Calculations with PBEsol in GPAW give the substitution energy and maximum atomic spin moment of the 8 point defects in crystals that contain selenium listed here.

```
crystal     crystal structure                             defect  substitution energy (eV)  max. spin moment of an atom (μB)
K3SbSe4                   R3c         Cl-doped, cell of 32 atoms                     -1.05                             0.128
MgCr5Se8                F-43m          S-doped, cell of 28 atoms                     -0.33                             3.292
GaCuSe2                 I-42d         Ti-doped, cell of 32 atoms                     -0.30                             0.634
GeAsSe                      –  In-doped, sheet, cell of 24 atoms                      0.72                             0.053
ZnSe2                    Pa-3          I-doped, cell of 24 atoms                      0.81                             0.242
CaCu2SnSe4                I-4         Co-doped, cell of 32 atoms                      0.84                             1.692
Zn4SeS3                 P-43m         Ga-doped, cell of 32 atoms                      1.51                             0.192
VTl3Se4                 I-43m          P-doped, cell of 32 atoms                      2.16                             0.128
```

Among these crystals, the substitution energy is highest for P-doped VTl3Se4 and lowest for Cl-doped K3SbSe4, at 2.16 eV and -1.05 eV respectively. The maximum atomic spin moment does not follow the substitution energy in any clear way for these crystals. The energies assume neutral defects and take the pure elements as the source and sink of the exchanged atoms.